## Minimum direct gaps of crystals of four elements

This table reports the minimum direct gaps of 8 crystals of four elements, calculated with HSE06@PBE using GPAW. Before these calculations, the structures had been relaxed with PBE. The column of mean atomic masses is derived from the formulas rather than computed.

| crystal | minimum direct gap (eV) | mean atomic mass (u) |
|---|---|---|
| Ge5SnTe4Se2 (Cm) | 0.936 | 96 |
| Zn2CdHgSe4 (P-42m) | 1.127 | 95 |
| Ba3ZnP2Se (P4/mmm) | 1.478 | 88 |
| Al5GaAs4P2 (Cm) | 2.358 | 47 |
| Ba2NbInO6 (P4/mmm) | 3.412 | 58 |
| CsSbH2O4 (P2_1) | 4.582 | 40 |
| Al2Ga2SiO8 (C2/m) | 5.078 | 27 |
| LaYTa2O8 (C2) | 6.066 | 60 |

There is a general tendency for the minimum direct gap to be smaller where the mean atomic mass is higher. An exception is LaYTa2O8: its mean atomic mass (60 u) is higher than that of Al5GaAs4P2 (47 u), yet its minimum direct gap, 6.066 eV, is larger than that of Al5GaAs4P2 (2.358 eV). Splitting the table into the 4 crystals that contain oxygen and the rest gives mean values of minimum direct gap of 4.784 eV and 1.475 eV, respectively. Calculations of this kind do not show whether all of these crystals can be made, and some of them exist only on paper.